# On the density, formation energy and volume per atom of crystals that contain magnesium

This table collects calculated values of density, formation energy and volume per atom for 10 crystals that contain magnesium. The calculations used PBEsol as implemented in VASP. Unlike the other columns, the mean atomic mass requires no calculation beyond the formula.

```
crystal              density (g/cm³)  formation energy (eV/atom)  mean atomic mass (u)  volume per atom (Å³)
MgZnBiSbN4 (I-4m2)             8.024                        0.21                    60                  12.3
LiMg2In2Ni3 (P-4m2)            6.502                       -0.23                    58                  14.7
MgCu2SnTe4 (I-4)               5.524                       -0.26                    98                  29.3
MgHg3Te4 (Cm)                  6.871                       -0.30                   142                  34.3
Y2MgNiAg (Cmmm)                5.700                       -0.36                    74                  21.5
MgCu4SeS4 (R3m)                4.364                       -0.38                    49                  18.5
Mg2Cu4Te3S3 (P3m1)             4.836                       -0.44                    65                  22.4
MgSn2S3 (Immm)                 4.517                       -0.74                    60                  21.9
Mg5CdO6 (P-6m2)                3.809                       -2.41                    27                  12.0
Mg2TiO4 (I-42d)                3.018                       -2.90                    23                  12.6
```

Of all crystals in the table, MgZnBiSbN4 has the highest formation energy, at 0.21 eV/atom. The lowest formation energy belongs to Mg2TiO4, at -2.90 eV/atom. On the whole, the crystals with the higher formation energy are also those with the higher density. LiMg2In2Ni3 and MgHg3Te4 form an exception. The formation energy of LiMg2In2Ni3 (-0.23 eV/atom) is higher than that of MgHg3Te4 (-0.30 eV/atom). Even so, the density of LiMg2In2Ni3 (6.502 g/cm³) is lower than that of MgHg3Te4 (6.871 g/cm³).